Results for films with (110) faces: mean nearest-neighbour distance, maximum atomic spin moment and density of states near the Fermi level

For each of 15 films with (110) faces, the table gives the mean nearest-neighbour distance, maximum atomic spin moment and density of states near the Fermi level as calculated with PBE in the unnamed plane-wave code.

```
crystal           crystal structure                    film  mean nearest-neighbour distance (Å)  max. spin moment of an atom (μB)  DOS within 0.2 eV of the Fermi level (states/eV per atom)
ZrHfCrN3(110)                  I4mm                   6.7 Å                               2.1339                              2.70                                                       0.31
NaCr2S4(110)                   P2/m                  11.9 Å                               2.3817                              2.54                                                       0.38
Al2CoRh(110)                 P4/mmm                  10.4 Å                               2.4771                              0.48                                                       0.46
MnAl2Ni(110)                 P4/mmm                   7.9 Å                               2.4786                              2.97                                                       0.53
MnFeCoNi(110)                  P4mm                   4.1 Å                               2.3717                              3.51                                                       0.68
Fe4Co(110)                     I4/m                   9.0 Å                               2.4325                              2.92                                                       0.77
NiMoSi(110)            half-Heusler                   5.9 Å                               2.3768                              0.61                                                       0.80
Fe3Si(110)                    Fm-3m                   7.9 Å                               2.4119                              2.61                                                       0.92
Ti2MnCo(110)                 P4/mmm                   6.3 Å                               2.5170                              2.10                                                       1.07
FeNi(110)                    P4/mmm                   7.0 Å                               2.4729                              2.94                                                       1.11
FeCoPd2(110)                   Pmmm                   4.4 Å                               2.5011                              3.11                                                       1.12
Ti2AlHg(110)                      –  8 Å, Hg at the surface                               2.8247                              0.29                                                       1.16
V2Ni5Mo3Si5(110)                  –  10 Å, V at the surface                               2.3693                              1.65                                                       1.30
Fe2NiRu(110)                 P4/mmm                   8.4 Å                               2.4608                              2.92                                                       1.41
Co(110)                         fcc                   3.7 Å                               2.3234                              1.90                                                       1.51
```

In this set, Co(110) has the highest density of states near the Fermi level and ZrHfCrN3(110) the lowest density of states near the Fermi level, with values of 1.51 states/eV per atom and 0.31 states/eV per atom. Across the table, the density of states near the Fermi level and the maximum atomic spin moment vary without a clear pattern between them.